## Films with (110) faces: calculated ionisation energy, band gap and electron affinity

All entries in the table below, the ionisation energy, band gap and electron affinity of 12 films with (110) faces, are results of calculations with HSE06 performed in VASP 6.6.1. All structures were first relaxed with r2SCAN and then used as they were.

| crystal | crystal structure | film | ionisation energy (eV) | band gap (eV) | electron affinity (eV) |
|---|---|---|---|---|---|
| AuO(110) | P2_1/c | 10.9 Å | 6.9 | 0.516 | 6.422 |
| TiSnS4(110) | Imma | 10.0 Å | 6.8 | 1.731 | 5.098 |
| CuCl(110) | zinc blende | 9.4 Å | 6.4 | 2.741 | 3.676 |
| InN(110) | zinc blende | 10.6 Å | 5.8 | 1.055 | 4.732 |
| HgCdTe2(110) | Pmc2_1 | 4.0 Å | 5.6 | 1.978 | 3.662 |
| AlN(110) | rock salt | 21.5 Å | 5.4 | 2.491 | 2.953 |
| Ga2GeS(110) | I-42d | 11.9 Å | 5.3 | 1.534 | 3.746 |
| GaSb(110) | zinc blende | 10.8 Å | 4.9 | 1.143 | 3.740 |
| NaH(110) | rock salt | 11.9 Å | 4.8 | 3.742 | 1.071 |
| SnPbTe2(110) | P4/mmm | 12.7 Å | 4.5 | 1.104 | 3.395 |
| ScAlN2(110) | P4/mmm | 10.7 Å | 4.3 | 2.515 | 1.742 |
| Mg2C(110) | antifluorite | 7.7 Å | 4.2 | 0.912 | 3.299 |

Crystals with a larger electron affinity mostly show a higher ionisation energy too, even if a few do not follow this pattern. One exception is Mg2C(110): its electron affinity of 3.299 eV is larger than that of NaH(110) (1.071 eV), but its ionisation energy, 4.2 eV, is lower than the 4.8 eV of NaH(110). Compare CuCl(110) and GaSb(110): the electron affinity is 3.676 eV and 3.740 eV, nearly identical, whereas the ionisation energy is 6.4 eV and 4.9 eV.